Using GPAW 26.7.0 and the RPBE+D3(BJ) method, we computed the volume per atom and density for 9 crystals that contain oxygen, and the table gathers them in one place. The mean atomic mass was not computed in the calculations but derived from the formula.

| crystal | volume per atom (Å³) | density (g/cm³) | mean atomic mass (u) |
|---|---|---|---|
| HfO2 (fluorite) | 10.3 | 11.3 | 70.2 |
| CdO (rock salt) | 12.0 | 8.9 | 64.2 |
| SnO2 (Pmmm) | 20.7 | 4.0 | 50.2 |
| Cu2O (Pn-3m) | 11.8 | 6.7 | 47.7 |
| BaTiO3 (cubic perovskite) | 11.6 | 6.7 | 46.6 |
| ZrO2 (fluorite) | 10.2 | 6.7 | 41.1 |
| ZnO (wurtzite) | 11.5 | 5.9 | 40.7 |
| CaO (rock salt) | 12.1 | 3.9 | 28.0 |
| MgO (rock salt) | 8.5 | 3.9 | 20.2 |

There is a general tendency in the table for a higher mean atomic mass to go along with a higher density. The tendency does not hold everywhere. Compared with ZrO2, SnO2 has a higher mean atomic mass (50.2 u against 41.1 u) but a lower density (4.0 g/cm³ against 6.7 g/cm³). Why is SnO2 less dense than ZrO2 despite its heavier atoms? The difference in volume per atom, 20.7 Å³ against 10.2 Å³, accounts for it fully.